Here you find 10 point defects in crystals that contain arsenic. For each of them, the change in volume per atom and maximum gap near the Fermi level were calculated with PBE+D3 in CP2K, and the table shows the results.

| crystal | crystal structure | defect | change in volume (%) | max. gap near the Fermi level (eV) |
|---|---|---|---|---|
| K2SnAs2S6 | P-3 | 16.7% Cl | 5.59 | 0.87 |
| AlBAs2 | R3m | Ge-doped, cell of 28 atoms | 4.16 | 0.25 |
| Al4As3P | Pmm2 | Sn-doped, cell of 32 atoms | 1.87 | 0.94 |
| Al7As6P | Imm2 | Ge-doped, cell of 28 atoms | 0.76 | 0.91 |
| Ga2InAsP2 | P3m1 | 12.5% Si | 0.46 | 0.53 |
| Al3Ga2As5 | R3m | Si-doped, cell of 30 atoms | 0.04 | 0.57 |
| Al2GaAs3 | I-4m2 | 16.7% S | -0.64 | 0.94 |
| Al2AsP | R3m | S-doped, +1.5% biaxial strain in the (0001) plane, cell of 28 atoms | -0.97 | 1.54 |
| NaAlAsI | Fmmm | 12.5% Se, +1% biaxial strain in the (010) plane | -1.07 | 1.13 |
| Al3SbAs2 | P3m1 | P-doped, cell of 24 atoms | -3.25 | 0.98 |

Crystals with a larger change in volume per atom tend to have a smaller maximum gap near the Fermi level. Sn-doped Al4As3P and Si-doped Al3Ga2As5 go against this tendency. The change in volume per atom is 1.87 % for Sn-doped Al4As3P and 0.04 % for Si-doped Al3Ga2As5, so it is larger for Sn-doped Al4As3P, but the maximum gap near the Fermi level of Sn-doped Al4As3P is larger: 0.94 eV compared with 0.57 eV. The largest maximum gap near the Fermi level in the table belongs to S-doped Al2AsP and the smallest maximum gap near the Fermi level to Ge-doped AlBAs2.